**Crystals of space group Imma that contain fluorine: calculated lattice parameter a and lattice parameter b**

Using PBE+U as implemented in VASP, we computed the lattice parameter a and lattice parameter b of 12 crystals of space group Imma that contain fluorine. The table below summarizes these values.

| crystal | a (Å) | b (Å) |
|---|---|---|
| CsNiBF6 | 6.857 | 7.061 |
| RbCoRhF6 | 7.367 | 7.429 |
| RbVNiF6 | 7.303 | 7.528 |
| CsScCoF6 | 7.513 | 7.725 |
| NiHg2F4 | 6.165 | 8.030 |
| BaMn2AgF7 | 7.833 | 8.206 |
| MnNiAg2F7 | 7.760 | 10.293 |
| VNiAg2F7 | 7.455 | 10.505 |
| Na2NiSbF7 | 7.675 | 10.779 |
| InFeCu2F7 | 7.818 | 10.982 |
| Na2YMnF7 | 7.865 | 11.075 |
| Tl2FePdF7 | 7.998 | 11.078 |

As a rule, though not without exceptions, a larger lattice parameter a goes along with a larger lattice parameter b in this set. An exception is RbCoRhF6: its lattice parameter a is larger than that of NiHg2F4 (7.367 Å against 6.165 Å), yet its lattice parameter b is smaller (7.429 Å against 8.030 Å).

BaMn2AgF7 and MnNiAg2F7 have nearly the same lattice parameter a (7.833 Å and 7.760 Å), but their lattice parameter b differs clearly, at 8.206 Å and 10.293 Å. The values of the lattice parameter a span from 6.165 Å, found for NiHg2F4, to 7.998 Å, found for Tl2FePdF7. Averaged over the 6 crystals that contain nickel, the lattice parameter a is 7.202 Å, compared with 7.732 Å for the remaining ones.